# Volume per atom, density and band gap of crystals that contain tellurium

Listed here are 11 crystals that contain tellurium with their volume per atom, density and band gap, calculated at the r2SCAN level using VASP 6.6.1. The mean atomic mass follows directly from the formula and does not depend on the calculations.

<table>
<tr><th>crystal</th><th>structure</th><th>mean atomic mass (u)</th><th>volume per atom (Å³)</th><th>density (g/cm³)</th><th>band gap (eV)</th></tr>
<tr><td>Zn2TeS</td><td>P-4m2</td><td>73</td><td>23.85</td><td>5.055</td><td>1.42</td></tr>
<tr><td>Ga2TeSe2</td><td>P1</td><td>85</td><td>27.61</td><td>5.112</td><td>1.57</td></tr>
<tr><td>Ga2Te3</td><td>Cc</td><td>104</td><td>32.03</td><td>5.415</td><td>0.95</td></tr>
<tr><td>ZnTe</td><td>P6_3mc</td><td>96</td><td>28.60</td><td>5.603</td><td>1.81</td></tr>
<tr><td>In2Cu2Te3S</td><td>C2</td><td>96</td><td>27.79</td><td>5.763</td><td>0.41</td></tr>
<tr><td>Ga2TeSe</td><td>P4/mmm</td><td>87</td><td>23.01</td><td>6.242</td><td>0.00</td></tr>
<tr><td>Cd4Hg2Te4SeS</td><td>C2</td><td>123</td><td>32.57</td><td>6.255</td><td>0.45</td></tr>
<tr><td>CdHg2Te2S</td><td>P3m1</td><td>133</td><td>32.21</td><td>6.882</td><td>0.00</td></tr>
<tr><td>Hg4Te3Se</td><td>P3m1</td><td>158</td><td>34.13</td><td>7.688</td><td>0.00</td></tr>
<tr><td>Tl2Te</td><td>CdI2 type</td><td>179</td><td>36.35</td><td>8.167</td><td>0.32</td></tr>
<tr><td>Pt2Te3Se</td><td>Pm</td><td>142</td><td>25.16</td><td>9.370</td><td>0.00</td></tr>
</table>

- Where one crystal has a larger volume per atom than another, its mean atomic mass is in most cases higher too.
- Compared with Pt2Te3Se, Ga2Te3 has a larger volume per atom, 32.03 Å³ against 25.16 Å³. Its mean atomic mass, however, is lower: 104 u for Ga2Te3 and 142 u for Pt2Te3Se.
- Averaged over the 3 crystals that contain mercury, the volume per atom is 32.97 Å³. For the rest of the table, the mean is 28.05 Å³.
- At 36.35 Å³, the volume per atom of Tl2Te is the largest in the set. The smallest volume per atom belongs to Ga2TeSe, with 23.01 Å³.